Calculated ionisation energy, electron affinity and band gap for films that contain silicon

Calculated with AM05 in SIESTA 5.4.2, the ionisation energy, electron affinity and band gap of 6 films that contain silicon are collected in the table below. The geometries used here were relaxed with PBE in an earlier step.

```
crystal         crystal structure             film  ionisation energy (eV)  electron affinity (eV)  band gap (eV)
SiC(10-10)                 P6_3mc  5.4 Å, H-capped                    5.03                     1.9          3.108
ZnSiO3(100)                  C2/m           11.8 Å                    6.23                     4.9          1.297
SiO2(110)                     I-4           12.5 Å                    8.15                     4.3          3.894
TiSi3C4(11-20)               P3m1            7.8 Å                    4.45                     3.7          0.734
Si2Ge(001)                   C2/c  6.5 Å, H-capped                    4.55                     3.4          1.126
Si2GeSn(11-20)               P3m1  8.2 Å, H-capped                    4.54                     3.2          1.345
```

- Crystals with a larger band gap mostly have a higher ionisation energy as well.
- The tendency fails for SiC(10-10) and ZnSiO3(100). Although SiC(10-10) has the larger band gap, 3.108 eV against 1.297 eV, its ionisation energy of 5.03 eV is lower than the 6.23 eV of ZnSiO3(100).
- The ionisation energy ranges from 4.45 eV for TiSi3C4(11-20) to 8.15 eV for SiO2(110).